**A comparison of Debye temperature and shear modulus across crystals that contain tellurium**

The table below lists the Debye temperature and shear modulus of 13 crystals that contain tellurium, as calculated with PET-OMat-S in UPET 0.3.1.

| crystal | structure | elastic Debye temperature (K) | shear modulus (GPa) |
|---|---|---|---|
| MnHgTe2 | R3m | 146.1 | 12 |
| Sc2Te2Se | P-6m2 | 204.6 | 17 |
| Cd5Te3SeS | Pm | 169.4 | 14 |
| MgZnHg3Te5 | Imm2 | 154.0 | 14 |
| InCuTe2 | R-3m | 185.3 | 19 |
| Fe2Te3 | P-31c | 266.4 | 39 |
| Mg4Te2SeS | P3m1 | 221.2 | 14 |
| Sn6Te3Se2S | C2/m | 195.7 | 20 |
| MgCd5Te3Se3 | P3m1 | 170.6 | 14 |
| CdSnTeSe | P3m1 | 128.8 | 8 |
| Hg7Te5Se2 | R3m | 140.8 | 14 |
| Sn2TeSe | R-3m | 185.7 | 18 |
| BeCd5Te4Se2 | P3m1 | 175.8 | 15 |

At the extremes of the table are Fe2Te3, whose shear modulus of 39 GPa is the highest shear modulus listed, and CdSnTeSe, whose shear modulus of 8 GPa is the lowest shear modulus. Crystals with a higher shear modulus tend, on the whole, to have a higher Debye temperature as well. InCuTe2 departs from this trend. Its shear modulus is higher than that of Mg4Te2SeS (19 GPa against 14 GPa), yet its Debye temperature is lower (185.3 K against 221.2 K). It should be borne in mind that such calculations cannot show whether every one of these crystals can be synthesised. Some are known only on paper.